Films that contain chlorine, with calculated mean nearest-neighbour distance, electron affinity and surface energy

Each row of the table is one of 16 films that contain chlorine, and the columns give its mean nearest-neighbour distance, electron affinity and surface energy. The numbers were calculated in Quantum ESPRESSO with PBEsol.

| crystal | crystal structure | film | mean nearest-neighbour distance (Å) | electron affinity (eV) | surface energy (J/m²) |
|---|---|---|---|---|---|
| CuCl(110) | zinc blende | 11.2 Å | 2.237 | 3.87 | −0.111 |
| AgCl(10-10) | wurtzite | 3.6 Å | 2.456 | 3.79 | 0.122 |
| KClO3(11-20) | R3m | 5.7 Å | 1.742 | 1.16 | 0.123 |
| KCl(001) | rock salt | 12.4 Å | 3.101 | 1.22 | 0.130 |
| Li2AgCl3(010) | Immm | 5.2 Å | 2.494 | 2.89 | 0.158 |
| BaCl2(111) | fluorite | 8.4 Å | 3.105 | 1.65 | 0.197 |
| SrCl2(111) | fluorite | 16.0 Å | 2.982 | 1.97 | 0.208 |
| RbKCl2(11-20) | R-3m | 4.5 Å | 2.986 | 1.35 | 0.223 |
| Li2Ag2BrCl3(11-20) | R3m | 7.6 Å | 2.428 | 3.55 | 0.251 |
| CsSrCl3(110) | Cmcm | 4.1 Å | 2.864 | 2.20 | 0.282 |
| SrCaPCl(110) | P4/mmm | 12.1 Å | 2.847 | 2.81 | 0.337 |
| Hg2P3Cl(001) | C2/c | 3.7 Å | 2.356 | 3.45 | 0.386 |
| LaCl3(0001) | P6_3/m | 6.5 Å | 2.774 | 3.02 | 0.439 |
| Li4NCl(11-20) | R-3m | 3.6 Å | 1.953 | 1.90 | 0.443 |
| Sr2CN2Cl2(100) | C2/m | 9.5 Å | 2.030 | 1.21 | 0.720 |
| Zn2NCl(010) | Pna2_1 | 3.6 Å | 1.929 | 3.80 | 0.804 |

Of the crystals listed, CuCl(110) has the largest electron affinity (3.87 eV) and KClO3(11-20) the smallest (1.16 eV). Sorting by electron affinity does not put the crystals in any recognisable order of mean nearest-neighbour distance.